For each of 11 point defects in crystals that contain boron, the table records the density of states near the Fermi level and substitution energy as calculated with PBE in the unnamed plane-wave code.

| crystal | crystal structure | defect | DOS within 0.4 eV of the Fermi level (states/eV per atom) | substitution energy (eV) |
|---|---|---|---|---|
| Mo3B | Cmcm | O-doped, cell of 24 atoms | 0.67 | -0.2 |
| Zr2CrB2 | P4/mbm | Hf-doped, cell of 30 atoms | 0.69 | -0.1 |
| LuNi2B2C | I4/mmm | Mn-doped, cell of 30 atoms | 0.28 | 0.1 |
| V5SiB2 | I4/mcm | Nb-doped, cell of 32 atoms | 0.46 | 0.3 |
| Ni2B | I4/mcm | Zn-doped, cell of 24 atoms | 0.56 | 0.6 |
| Mo3B2 | P4/mbm | P-doped, cell of 30 atoms | 0.57 | 0.8 |
| AlGaW2B2 | Amm2 | Ge-doped, cell of 30 atoms | 0.23 | 1.2 |
| HfB2 | P6/mmm | Y-doped, cell of 54 atoms | 0.07 | 1.2 |
| ZrB2 | P6/mmm | O-doped, cell of 24 atoms | 0.17 | 1.5 |
| FeNiB2 | Pmn2_1 | C-doped, cell of 32 atoms | 0.53 | 2.0 |
| ReB2 | P6_3/mmc | Se-doped, cell of 24 atoms | 0.16 | 5.2 |

No crystal in the table exceeds the substitution energy of Se-doped ReB2, which is 5.2 eV, and none falls below that of O-doped Mo3B, which is -0.2 eV. Crystals with a higher substitution energy tend to have a lower density of states near the Fermi level, although the relation is not strict.

Compared with Mn-doped LuNi2B2C, P-doped Mo3B2 has the higher substitution energy (0.8 eV against 0.1 eV) and yet the higher density of states near the Fermi level (0.57 states/eV per atom against 0.28 states/eV per atom). Another exception concerns C-doped FeNiB2 and Ge-doped AlGaW2B2. Of the two, C-doped FeNiB2 has the higher substitution energy, 2.0 eV as opposed to 1.2 eV, whereas its density of states near the Fermi level is higher: 0.53 states/eV per atom for C-doped FeNiB2 and 0.23 states/eV per atom for Ge-doped AlGaW2B2. Only neutral defects are treated, and the energies refer to atoms exchanged with the pure elements.